For each of 12 crystals of space group P1 that contain selenium, we calculated the band gap and volume per atom with PBEsol, using VASP.

```
crystal,band gap (eV),volume per atom (Å³)
Pd5Pt3Se8,0.00,19.456
Hf2Sn2SeS7,0.25,20.215
Pt2Te3Se,0.00,23.151
ZnHgSnSeS3,1.02,24.516
Ga2CdSe4,0.61,25.055
Zn4Cd6Te3SeS6,0.74,25.157
Te2Se7,0.18,25.624
Al3GaTeSeS2,1.53,25.784
Mg3ZnHg2Se6,0.93,26.352
Te5Se7,0.00,27.364
CdPb3Te2SeS,0.45,28.515
CdHg4Te4Se,0.00,33.310
```

Set against the volume per atom, the band gap of these crystals shows no evident trend. The 4 crystals that contain cadmium have a mean volume per atom of 28.009 Å³, compared with 24.058 Å³ for the rest.